Given: the formation energy, volume per atom and band gap of 15 crystals of space group R3 that contain oxygen, as calculated with PBEsol in Quantum ESPRESSO. The mean atomic mass is not a calculated result. It follows from the formula.

| crystal | formation energy (eV/atom) | volume per atom (Å³) | mean atomic mass (u) | band gap (eV) |
|---|---|---|---|---|
| LiHf2BiO6 | −2.733 | 12.758 | 66.9 | 3.0 |
| InCuSn2O6 | −1.429 | 12.349 | 51.2 | 0.0 |
| LiZr2BiO6 | −2.657 | 13.036 | 49.4 | 3.1 |
| YAlGaBiO6 | −2.458 | 10.994 | 49.1 | 2.9 |
| TiIn3O6 | −1.918 | 12.276 | 48.8 | 0.0 |
| Ti2CdSnO6 | −2.331 | 12.304 | 42.3 | 1.4 |
| Cd2SiGeO6 | −1.807 | 10.888 | 42.2 | 2.0 |
| NaLiVBiO6 | −1.723 | 11.883 | 38.6 | 1.1 |
| Mg2Zn3CdO6 | −1.786 | 12.448 | 37.8 | 1.2 |
| NaNb2CuO6 | −2.238 | 11.329 | 36.8 | 0.9 |
| Li2TaVO6 | −2.550 | 9.899 | 34.2 | 2.4 |
| Na2ZrMoO6 | −2.453 | 12.114 | 32.9 | 2.0 |
| NaLi3Nb4O12 | −2.619 | 10.966 | 30.4 | 3.3 |
| ScTiAl2O6 | −3.113 | 9.649 | 24.3 | 0.0 |
| Li7ZrO6 | −2.129 | 9.627 | 16.8 | 0.0 |

As a tendency, the mean atomic mass is higher where the volume per atom is larger. Mg2Zn3CdO6 and YAlGaBiO6 go against it. Although the volume per atom of Mg2Zn3CdO6 (12.448 Å³) is larger than that of YAlGaBiO6 (10.994 Å³), its mean atomic mass (37.8 u) is lower than the 49.1 u of YAlGaBiO6. Of these, LiZr2BiO6 has the largest volume per atom (13.036 Å³) and Li7ZrO6 the smallest volume per atom (9.627 Å³).

As a rule, PBEsol band gaps are smaller than measured band gaps.